Minimum direct gap and mean nearest-neighbour distance in a set of crystals that contain aluminium

Listed here are 10 crystals that contain aluminium with their minimum direct gap and mean nearest-neighbour distance, calculated at the PBEsol level using GPAW 26.7.0.

```
crystal      structure  minimum direct gap (eV)  mean nearest-neighbour distance (Å)
AlGa5Sb6          P3m1                     0.17                               2.6476
GaAlAs2          F-43m                     0.84                               2.4612
AlIn3AsP3         Aem2                     0.85                               2.4489
Al2BP3           I-4m2                     0.89                               2.2030
Na3AlSiSe         Ima2                     0.92                               2.7292
AlAgO2          Pna2_1                     0.94                               1.9042
AlGaCdTe2S2         C2                     1.19                               2.4230
Rb2AlAuF6        Fm-3m                     1.28                               2.1351
ScAlCu2O4         C2/m                     2.02                               1.8818
AlN           wurtzite                     4.11                               1.8960
```

The mean nearest-neighbour distance is largest for Na3AlSiSe and smallest for ScAlCu2O4, with values of 2.7292 Å and 1.8818 Å. The table shows a general trend of smaller mean nearest-neighbour distances in crystals with larger minimum direct gaps. Na3AlSiSe does not fit this tendency: its minimum direct gap is larger than that of GaAlAs2 (0.92 eV against 0.84 eV), yet its mean nearest-neighbour distance is larger (2.7292 Å against 2.4612 Å).